The table lists the mean nearest-neighbour distance and density of 10 crystals of space group C2, calculated with PBE+D3(BJ) in CP2K. No calculation is needed for the mean atomic mass: the formula gives it.

| crystal | mean nearest-neighbour distance (Å) | mean atomic mass (u) | density (g/cm³) |
|---|---|---|---|
| InTlTe5 | 2.8952 | 136.7 | 6.609 |
| In6SbAsP4 | 2.5931 | 84.1 | 5.043 |
| Ga2In4SbAs5 | 2.5866 | 91.3 | 5.446 |
| Bi4Se3O3 | 2.4383 | 112.1 | 8.214 |
| GeSnSe2S2 | 2.3295 | 68.9 | 4.299 |
| K2SnPbO3 | 2.3193 | 64.6 | 5.025 |
| SnSiO4 | 1.7721 | 35.1 | 3.378 |
| InB5Sb3N3 | 1.7293 | 48.0 | 4.237 |
| GaB5Sb3N3 | 1.7044 | 44.3 | 3.997 |
| AlB5Sb3N3 | 1.6969 | 40.7 | 3.654 |

The density mostly rises with the mean atomic mass: a higher mean atomic mass tends to come with a higher density. Compare InTlTe5 and Bi4Se3O3: the mean atomic mass is 136.7 u against 112.1 u, so higher for InTlTe5, but the density of InTlTe5, 6.609 g/cm³, is lower than the 8.214 g/cm³ of Bi4Se3O3. The lower density of InTlTe5 comes from its larger volume per atom, 34.358 Å³ against 22.659 Å³ for Bi4Se3O3. This outweighs its heavier atoms. For AlB5Sb3N3 3.654 g/cm³, GaB5Sb3N3 3.997 g/cm³, InB5Sb3N3 4.237 g/cm³, where only one element changes down its group, the density climbs at each step. Of all entries, Bi4Se3O3 has the highest density, at 8.214 g/cm³, while SnSiO4 has the lowest, at 3.378 g/cm³. Mean density: 3.963 g/cm³ for the 3 crystals that contain boron, 5.431 g/cm³ for the rest.